The table lists the mean nearest-neighbour distance, maximum zone-centre phonon frequency without LO shift and band gap of 18 crystals that contain zinc, calculated with PBEsol in the unnamed code. Mean atomic mass is taken from the formula, not from the calculations. The results do not establish that every crystal can be made. Some of them exist only on paper.

\begin{tabular}{lrrrrr}
\hline
crystal & structure & mean nearest-neighbour distance (Å) & max. phonon at Γ, no LO shift (cm⁻¹) & band gap (eV) & mean atomic mass (u) \\
\hline
ZnSnSe2 & R-3m & 2.7471 & 155 & 0.00 & 86 \\
HgZnTe2 & P3m1 & 2.6830 & 172 & 0.00 & 130 \\
ZnCd2Se3 & P3m1 & 2.5350 & 218 & 0.55 & 88 \\
Zn5HgTe3Se3 & P3m1 & 2.5219 & 231 & 0.00 & 96 \\
V2Zn5In & C222 & 2.6643 & 245 & 0.00 & 68 \\
Zn2Ni2AsP & P4mm & 2.3491 & 277 & 0.00 & 59 \\
ZnCuAgSnS4 & I-4 & 2.3325 & 329 & 0.00 & 60 \\
LaZnSi & P6\_3/mmc & 2.6849 & 332 & 0.00 & 77 \\
TaZn2 & cubic Laves & 2.6192 & 343 & 0.00 & 104 \\
HfZnCu2S4 & I-42m & 2.2996 & 368 & 1.23 & 62 \\
MgZn2CdS4 & P3m1 & 2.3616 & 378 & 1.61 & 49 \\
ZnCdSi2As4 & I-4 & 2.4049 & 389 & 0.83 & 67 \\
MgZnCd2O4 & Amm2 & 2.0293 & 514 & 0.37 & 47 \\
ZnGaIn3CdO8 & R3m & 2.0615 & 634 & 1.19 & 51 \\
ZnMoO4 & I4\_1/a & 1.8291 & 849 & 1.60 & 38 \\
ZnSiN2 & R3m & 1.7771 & 1000 & 0.72 & 30 \\
Ba2ZnH6 & I4/mmm & 2.1391 & 1375 & 1.46 & 38 \\
Sr2ZnH6 & I4/mmm & 2.0479 & 1405 & 1.07 & 27 \\
\hline
\end{tabular}

The mean band gap is 1.05 eV among the 3 crystals that contain oxygen and 0.50 eV among the others. In most cases, the maximum zone-centre phonon frequency without LO shift is higher where the band gap is larger. Compare ZnCd2Se3 and TaZn2: band gap 0.55 eV against 0.00 eV, maximum zone-centre phonon frequency without LO shift 218 cm⁻¹ against 343 cm⁻¹. Despite the larger band gap, ZnCd2Se3 has the lower maximum zone-centre phonon frequency without LO shift.